The following table contains the calculated volume per atom and density for 19 crystals of three elements. All values were obtained with PBE in the unnamed plane-wave code.

```
crystal           volume per atom (Å³)  density (g/cm³)
Mg2SnO3 (R-3m)                    11.8            5.041
Zn2Si3N3 (P-4m2)                  12.2            4.384
Al2InN3 (P3m1)                    12.4            4.722
ZnCd5O6 (Pmmm)                    13.0            7.698
ZnCd5O6 (P4/mmm)                  13.1            7.665
LiAgC (P4/mmm)                    13.1            5.350
Be2CdS (Fmmm)                     17.1            3.952
Sc2AlF3 (P6/mmm)                  17.4            2.760
RbPd4N3 (Amm2)                    19.1            6.015
ZnBe2Se3 (I-4m2)                  19.3            4.593
LaAl3Ag (Cmcm)                    21.2            5.141
Zn5Se3S2 (I-4m2)                  22.1            4.711
Zn3Se2S (I-4m2)                   22.4            4.776
BeCd2Se3 (P4mm)                   22.4            5.806
PdPt2S6 (P-31m)                   23.2            5.467
Na3PdB (Pmm2)                     23.7            2.607
MgSn6N (R-3)                      25.1            6.204
Sc2GeTe4 (C2/m)                   30.2            5.281
In2SnTe3 (P-4m2)                  33.5            6.045
```

The data gave no indication that the density and the volume per atom were related. The density was obtained as the mean atomic mass divided by the volume per atom. With the mass in u and the volume in Å³, the quotient was multiplied by 1.6605 to give g/cm³. With 5.041 g/cm³ and 5.141 g/cm³, Mg2SnO3 and LaAl3Ag hardly differed in density. Their volume per atom, however, was 11.8 Å³ and 21.2 Å³.